## Table of mean nearest-neighbour distance and density for crystals of four elements

For 8 crystals of four elements I calculated the mean nearest-neighbour distance and density with PET-OMat-S, using UPET, and collected the results below. No calculation is behind the mean atomic mass. It is read off the formula.

```
crystal,structure,mean atomic mass (u),mean nearest-neighbour distance (Å),density (g/cm³)
Hg4TeSeS2,P-4m2,134.13,2.667,7.350
Ba2NbBiO6,P4/mmm,67.25,2.283,6.812
Y3Ga2InN6,Cm,50.42,2.213,6.433
SrTi2SnO6,Fm-3m,39.81,2.136,5.379
Al5GaAs2N4,P31m,34.21,2.004,3.953
InBAsP,Pm,57.88,2.207,4.956
MnFeNiPt,Pmm2,91.14,2.577,11.543
SnPbSeS,Pmm2,109.24,2.893,6.424
```

Of all the crystals here, Al5GaAs2N4 has the lowest density, 3.953 g/cm³, and MnFeNiPt the highest, 11.543 g/cm³. Density and mean atomic mass tend to move together here. The crystals with a higher density mostly show a higher mean atomic mass. Compare Ba2NbBiO6 and SnPbSeS: Ba2NbBiO6 has a density of 6.812 g/cm³ and SnPbSeS one of 6.424 g/cm³, so Ba2NbBiO6 has the higher density. Its mean atomic mass is lower, though: 67.25 u for Ba2NbBiO6, 109.24 u for SnPbSeS. SnPbSeS comes out less dense than Ba2NbBiO6 despite its heavier atoms. This follows from the volume per atom: 28.24 Å³ for SnPbSeS, 16.39 Å³ for Ba2NbBiO6. With density equal to mass over volume per atom, the extra room wins.